**Volume per atom and density for a set of crystals of space group P4/mmm**

This table gives calculated values of the volume per atom and density for 16 crystals of space group P4/mmm. The calculations used PBE as implemented in the unnamed code. Unlike the other columns, the mean atomic mass is not calculated but taken from the formula of each crystal.

| crystal | volume per atom (Å³) | density (g/cm³) | mean atomic mass (u) |
|---|---|---|---|
| Pd3Bi2Br | 24.3 | 9.3 | 136.2 |
| Ta2Ga3 | 18.8 | 10.1 | 114.2 |
| CdAu2S2 | 26.2 | 7.2 | 114.1 |
| PtB | 13.3 | 12.9 | 102.9 |
| Cs2CdSi | 46.3 | 3.6 | 101.6 |
| LaNb4O | 22.0 | 6.6 | 87.8 |
| HfMoC2 | 11.4 | 10.9 | 74.6 |
| Ca2TeSe | 29.7 | 4.0 | 71.7 |
| SiGe3 | 18.4 | 5.5 | 61.5 |
| PdRu2B4 | 15.9 | 5.2 | 50.3 |
| Al4Ni3Pd | 12.8 | 6.4 | 48.8 |
| Mo2C3 | 12.1 | 6.2 | 45.6 |
| InBS3 | 25.6 | 2.9 | 44.4 |
| MgZrC | 21.4 | 3.3 | 42.5 |
| HfB10 | 9.6 | 4.5 | 26.1 |
| MgTiF4 | 10.8 | 3.8 | 24.7 |

The highest density in the table belongs to PtB (12.9 g/cm³), the lowest to InBS3 (2.9 g/cm³). As a rule, the crystals with the higher mean atomic mass are also those whose density is higher. Cs2CdSi and Al4Ni3Pd go against this tendency. The mean atomic mass of Cs2CdSi is higher (101.6 u against 48.8 u), while its density is lower: 3.6 g/cm³ against 6.4 g/cm³. Despite heavier atoms, Cs2CdSi has the lower density, since they take up more space (46.3 Å³ per atom against 12.8 Å³ for Al4Ni3Pd). With density defined as mean atomic mass over volume per atom, the volume difference settles the comparison. A similar mean atomic mass does not guarantee a similar density. PtB (102.9 u) and Cs2CdSi (101.6 u) are close in mean atomic mass, yet their density is 12.9 g/cm³ and 3.6 g/cm³.